# Crystals that contain aluminium: calculated minimum optical phonon frequency, volume per atom and maximum zone-centre phonon frequency without LO shift

Using PET-MAD-S 1.6 in UPET, we calculated the minimum optical phonon frequency, volume per atom and maximum zone-centre phonon frequency without LO shift of 20 crystals that contain aluminium, which the table below summarizes.

```
crystal         structure  min. optical phonon at Γ (cm⁻¹)  volume per atom (Å³)  max. phonon at Γ, no LO shift (cm⁻¹)
ScAl5Ga2N8          P-42m                           172.11                11.139                                   811
TiAlAgRu            I-4m2                           137.06                15.087                                   311
AlMo6Ge              Pm-3                           141.53                15.129                                   337
Al2TeSe            P4/mmm                          −129.31                20.943                                   199
SrAl2Ga2             Imm2                            55.34                21.421                                   331
Al2Cu        antifluorite                           254.55                15.940                                   282
Al3InC3             P-6m2                            94.02                13.695                                   734
Al2Ge           CdI2 type                            56.32                16.717                                   275
YAlGa2N4              R3m                            94.55                10.357                                   720
Sr4NbAlO8            C2/m                           104.93                13.657                                   760
AlWN2            P6_3/mmc                            87.74                 9.349                                   722
Al2Ni           CdI2 type                           189.12                13.484                                   382
LiZnAl               P4mm                           135.17                16.638                                   362
Ti4AlN3          P6_3/mmc                            70.26                11.294                                   594
NaLaAl2Ge2           Pmm2                            51.96                23.710                                   393
TiAlIrRu             P4mm                           128.69                14.071                                   422
NbAl5               P-3m1                            17.53                16.428                                   376
Al3Ga2As3N2           R3m                            52.80                17.605                                   715
Al2AsN             P4/mmm                          −344.22                13.585                                   512
Al3GaO6                Cm                           159.89                 9.690                                   814
```

Where the volume per atom is larger, the maximum zone-centre phonon frequency without LO shift is usually lower. The trend does not hold for NaLaAl2Ge2 and Al2Cu. Although the volume per atom of NaLaAl2Ge2 is larger (23.710 Å³ compared with 15.940 Å³), its maximum zone-centre phonon frequency without LO shift is higher, at 393 cm⁻¹ against 282 cm⁻¹. For the 6 crystals that contain nitrogen, the mean maximum zone-centre phonon frequency without LO shift is 679 cm⁻¹. The remaining crystals average 427 cm⁻¹.

Where the table lists a negative phonon frequency, the frequency is imaginary, and the structure is unstable in the form considered.